For 10 crystals of space group Cmcm, we calculated the volume per atom and density with PBEsol in VASP, and the results are listed in the table. Do not confuse the mean atomic mass with the calculated values. It is taken from the formula.

| crystal | mean atomic mass (u) | volume per atom (Å³) | density (g/cm³) |
|---|---|---|---|
| Ca2AuP | 77 | 25.5 | 5.006 |
| CsLiO | 52 | 25.3 | 3.411 |
| ScHf3N | 119 | 17.9 | 11.032 |
| NaBCl4 | 29 | 24.1 | 2.013 |
| Na2Si2Se5 | 55 | 26.3 | 3.482 |
| LaPt | 167 | 24.3 | 11.409 |
| LaPd | 123 | 24.5 | 8.304 |
| Fe2PbS3 | 69 | 17.5 | 6.568 |
| LaNi | 99 | 21.7 | 7.574 |
| ScZrBC2 | 34 | 11.6 | 4.897 |

Sorting the table by density does not put the volume per atom in any recognisable order. We compute density as mean atomic mass divided by volume per atom. Taking u for the mass and Å³ for the volume, a factor of 1.6605 brings the result to g/cm³. Do not expect every group to give a clean trend: in LaNi 21.7 Å³, LaPd 24.5 Å³, LaPt 24.3 Å³ the volume per atom does not rise or fall throughout. Of all the crystals listed, Na2Si2Se5 has the largest volume per atom (26.3 Å³) and ScZrBC2 the smallest (11.6 Å³).